**Defect formation energy and gap between filled and empty levels of sulfur vacancies**

The following values of the defect formation energy and gap between filled and empty levels refer to 11 sulfur vacancies and were obtained from PBEsol calculations performed with the unnamed plane-wave code.

```
crystal        crystal structure                                                     defect  defect formation energy (eV)  gap between filled and empty levels (eV)
La3SO3                       R-3                                S vacancy, cell of 27 atoms                          4.91                                       0.1
ScInCS                      P3m1                                S vacancy, cell of 35 atoms                          3.75                                       0.9
Ca4ZrHf3S12                   Pm                 S vacancy (site 7 of 12), cell of 39 atoms                          3.26                                       0.0
W2MoS6                         –  S vacancy (next to 2 Mo and 1 W), sheet, cell of 26 atoms                          3.01                                       1.0
Cd4PbS5                     C2/m                 S vacancy (next to 6 Cd), cell of 29 atoms                          2.86                                       0.5
Zn2Cd2SeS3                  P3m1                 S vacancy (next to 4 Cd), cell of 31 atoms                          2.66                                       1.2
AlGaS3                       R3c                                S vacancy, cell of 39 atoms                          2.59                                       1.5
KAuS                        Cmcm                                S vacancy, cell of 23 atoms                          2.28                                       2.1
PbS                    rock salt                                S vacancy, cell of 53 atoms                          2.16                                       0.0
CeSO                        P3m1                  S vacancy (site 3 of 3), cell of 35 atoms                          1.98                                       0.0
Zn2CdHg3Se3S3               P31m        S vacancy (next to 1 Cd and 3 Hg), cell of 35 atoms                          1.67                                       0.8
```

Comparing the defect formation energy with the gap between filled and empty levels across the table reveals no evident trend.

All defects considered here are neutral. Their energies are given for exchange of atoms with the pure elements.